**Crystals that contain indium and their shear modulus, volume per atom and bulk modulus**

I ran 8 crystals that contain indium through SevenNet at the SevenNet-0 level. The table gives their shear modulus, volume per atom and bulk modulus.

```
crystal      structure  shear modulus (GPa)  volume per atom (Å³)  bulk modulus (GPa)
Sc3InN4           R-3m                   88                  11.8              176.65
YInSiGeO7           P1                   47                  13.4              125.92
ScGa2InO6           P1                   34                  12.5              129.82
Ga2In2AsN3        Fmm2                   30                  16.7               84.95
GaIn3As4          Pmm2                   19                  28.1               44.64
In6As5P             Cm                   18                  29.0               43.39
SrCa3In2Pd4         P1                   14                  24.3               53.98
In3SbAs2            Cm                   14                  31.8               39.57
```

If you rank the crystals by volume per atom and then by bulk modulus, one list is the other turned around. The volume per atom ranges from 11.8 Å³ for Sc3InN4 to 31.8 Å³ for In3SbAs2.